The table below gives density of states near the Fermi level and Fermi velocity for 6 crystals of three elements, calculated with revPBE using GPAW. All crystal structures were first relaxed with LDA, and the calculations were then done on those structures. Unlike the other columns, the mean atomic mass does not come from the calculations but from the formula of each crystal.

\begin{tabular}{lrrrr}
\hline
crystal & structure & mean atomic mass (u) & DOS within 0.2 eV of the Fermi level (states/eV per atom) & mean Fermi velocity (×10⁵ m/s) \\
\hline
TaVSi2 & Pmmm & 72 & 0.568 & 5.30 \\
AgAuSb2 & Cmmm & 137 & 0.387 & 12.42 \\
GaCuO2 & R3m & 41 & 0.342 & 1.83 \\
Au2BrCl & R-3m & 127 & 0.299 & 4.07 \\
In2AgAu & Cmmm & 134 & 0.282 & 10.50 \\
ZrTaC2 & R-3m & 74 & 0.280 & 7.30 \\
\hline
\end{tabular}

Of the crystals listed, AgAuSb2 has the highest Fermi velocity (12.42 ×10⁵ m/s) and GaCuO2 the lowest (1.83 ×10⁵ m/s). As a rule, the mean atomic mass is higher where the Fermi velocity is higher. This is a tendency, not a strict law. TaVSi2 and Au2BrCl go against this tendency. TaVSi2 has the higher Fermi velocity of the two (5.30 ×10⁵ m/s against 4.07 ×10⁵ m/s), yet its mean atomic mass (72 u) is lower than that of Au2BrCl (127 u). The mean Fermi velocity is 9.00 ×10⁵ m/s among the 3 crystals that contain gold and 4.81 ×10⁵ m/s among the others.